The table below lists the mean nearest-neighbour distance and Fermi velocity of 11 crystals that contain lanthanum, calculated with r2SCAN+SOC in the unnamed code. The mean atomic mass is not a calculated result but follows directly from the chemical formula.

```
crystal	structure	mean nearest-neighbour distance (Å)	mean Fermi velocity (×10⁵ m/s)	mean atomic mass (u)
La2CuPd	P4/mmm	3.16	4.4	111.95
LaIn	CsCl type	3.43	4.1	126.86
LaC2	I4/mmm	1.74	7.5	54.31
LaAl	CsCl type	3.30	5.3	82.95
La2CdCu	P4/mmm	3.22	3.6	113.44
La2CuAu	P4/mmm	3.20	4.6	134.58
LaGa2	P6/mmm	2.77	5.2	92.79
LaCd	CsCl type	3.40	2.9	125.66
LaPd3	Cu3Au type	2.97	7.9	114.54
LaPd2	P6/mmm	2.82	4.6	117.25
LaHfN2	R-3m	2.35	7.2	86.35
```

Of the crystals listed, LaPd3 has the highest Fermi velocity, at 7.9 ×10⁵ m/s, and LaCd has the lowest, at 2.9 ×10⁵ m/s. As a rule, though with some exceptions, the mean nearest-neighbour distance is smaller for crystals whose Fermi velocity is higher. Against this tendency, the mean nearest-neighbour distance of LaAl is larger than that of La2CuPd, 3.30 Å as opposed to 3.16 Å, even though LaAl has the higher Fermi velocity of the two (5.3 ×10⁵ m/s as opposed to 4.4 ×10⁵ m/s).